Table below has 8 crystals of three elements. Columns: elastic constant C13 and Grüneisen parameter. All values calculated with PBEsol in VASP.

```
crystal          C13 (GPa)  Grüneisen parameter at 300 K
RbIO3 (R3m)             15                         1.626
AlBiO3 (R3c)            52                         0.931
SrCuO2 (P4/mmm)         48                         1.663
YRu3B2 (P6/mmm)        152                         2.008
LiAlTe2 (I-42d)         26                         0.624
MgGeN2 (R-3m)           55                         1.679
Cs3TaO8 (I-42m)         16                         1.714
ZrTiC (R3m)             72                         0.923
```

Grüneisen parameter shows no clear dependence on elastic constant C13 in these rows. 4 crystals contain oxygen. Their mean elastic constant C13 is 33 GPa. The others average 76 GPa.